The numbers below are calculated, not measured: maximum gap near the Fermi level, defect formation energy and maximum shift of a host atom for 12 point defects in crystals that contain carbon, obtained with PBEsol in VASP.

| crystal | crystal structure | defect | max. gap near the Fermi level (eV) | defect formation energy (eV) | max. shift of a host atom (Å) |
|---|---|---|---|---|---|
| Si4SnC5 | P3m1 | Si vacancy (site 2 of 4), cell of 39 atoms | 0.3 | 6.947 | 0.31 |
| Cs2PtC2 | P-3m1 | C vacancy, cell of 29 atoms | 0.4 | 4.046 | 0.22 |
| TiSi2C3 | P3m1 | Si vacancy (site 1 of 4), cell of 47 atoms | 0.6 | 5.529 | 1.20 |
| TiSi5C6 | P3m1 | C vacancy (site 5 of 6), cell of 47 atoms | 0.7 | 3.384 | 0.06 |
| Al2CS | R3m | O interstitial, cell of 29 atoms | 0.8 | −1.495 | 0.53 |
| Si5SnC6 | P3m1 | H interstitial, cell of 49 atoms | 1.0 | 1.903 | 0.18 |
| Al4C3 | R-3m | Al interstitial, +1.5% biaxial strain in the (0001) plane, cell of 50 atoms | 1.1 | 3.787 | 0.23 |
| SiC | I-4m2 | C-on-Si antisite, +1% biaxial strain in the (001) plane, cell of 32 atoms | 1.1 | 4.231 | 0.22 |
| SiSnC2 | P3m1 | C vacancy (next to 3 Si and 1 Sn), cell of 31 atoms | 1.1 | 2.116 | 0.46 |
| GeSiC2 | R3m | C-on-Si antisite, cell of 28 atoms | 1.3 | 3.848 | 0.23 |
| Si5GeC6 | P3m1 | C-on-Ge antisite, cell of 48 atoms | 1.3 | 2.181 | 0.30 |
| C | diamond | O interstitial, cell of 55 atoms | 3.9 | 7.750 | 0.39 |

The highest defect formation energy in the table belongs to the O interstitial in C (7.750 eV). The lowest belongs to the O interstitial in Al2CS (−1.495 eV). Defect formation energy and maximum shift of a host atom don't seem to be connected in any obvious way here. These are neutral defects, with energies given for exchange of atoms with the pure elements.